We report calculated maximum atomic spin moment and maximum gap near the Fermi level for 11 point defects in crystals that contain aluminium. Calculations used PBE+D3(BJ) in VASP. Structural relaxation was performed with PBE before the property calculations.

| crystal | crystal structure | defect | max. spin moment of an atom (μB) | max. gap near the Fermi level (eV) |
|---|---|---|---|---|
| Al3GaO6 | Cm | Ge-doped, cell of 40 atoms | 0.32 | 2.490 |
| NaAlO2 | R-3m | Pb-doped, +1.2% biaxial strain in the (0001) plane, cell of 28 atoms | 0.24 | 2.215 |
| AlAs | zinc blende | Al-on-As antisite, cell of 32 atoms | 0.14 | 0.553 |
| AlInO3 | R32 | 12.5% Cd | 0.11 | 2.043 |
| Al2AsP | P-4m2 | As vacancy, cell of 31 atoms | 0.03 | 0.351 |
| AlB5N6 | P31m | B vacancy (site 2 of 2), cell of 35 atoms | 0.46 | 4.135 |
| Al4GaAs5 | Imm2 | Al vacancy (site 1 of 2), cell of 29 atoms | 0.12 | 0.961 |
| AlGaCu2S4 | I-4 | Cu vacancy (site 1 of 2), +2.25% biaxial strain in the (001) plane, cell of 31 atoms | 0.08 | 1.247 |
| AlGa3S6 | Cm | Ga vacancy (site 3 of 3), cell of 29 atoms | 0.22 | 0.782 |
| Al3BiO6 | R3 | Ge-doped, cell of 40 atoms | 0.29 | 1.570 |
| AlGaO3 | R3c | Ga vacancy, cell of 39 atoms | 0.41 | 3.375 |

In most cases the maximum gap near the Fermi level is larger where the maximum atomic spin moment is larger. Compared with the Cu vacancy in AlGaCu2S4, the Al-on-As antisite in AlAs has a larger maximum atomic spin moment (0.14 μB against 0.08 μB), while its maximum gap near the Fermi level is smaller (0.553 eV against 1.247 eV).

The B vacancy in AlB5N6 has the largest maximum gap near the Fermi level in the table (4.135 eV), and the As vacancy in Al2AsP has the smallest maximum gap near the Fermi level (0.351 eV). Averaged over the 3 crystals that contain arsenic, the maximum gap near the Fermi level is 0.622 eV. The other crystals average 2.232 eV.